# Calculated maximum atomic spin moments of crystals that contain oxygen

For 13 crystals that contain oxygen, the maximum atomic spin moments were calculated with PBEsol, using CP2K, and the results are collected in the following table. All structures used here had been relaxed beforehand, with r2SCAN. The mean atomic mass is not a result of the calculations but follows directly from the chemical formula.

| crystal | structure | max. spin moment of an atom (μB) | mean atomic mass (u) |
|---|---|---|---|
| TaCrO4 | I4_1md | 2.966 | 49.5 |
| TiMnO3 | R-3 | 4.646 | 30.2 |
| TiTaO4 | Pmmm | 0.561 | 48.8 |
| TaVO4 | Pmn2_1 | 2.161 | 49.3 |
| TiTaO4 | I4_1md | 0.887 | 48.8 |
| Sr3Ti2RuO9 | P4/mmm | 0.426 | 40.2 |
| CrPO4 | Cmcm | 3.018 | 24.5 |
| Na4FeO3 | Cc | 3.428 | 24.5 |
| La2AlFeO6 | P4/mmm | 3.670 | 45.7 |
| Sr2MnO3 | Immm | 3.361 | 46.4 |
| SrRuO3 | I4/mcm | 0.000 | 47.3 |
| LaTiAl2O6 | Imm2 | 1.050 | 33.7 |
| La2MnGaO6 | R-3 | 3.797 | 49.8 |

The maximum atomic spin moment and the mean atomic mass appear to vary independently of each other in this set.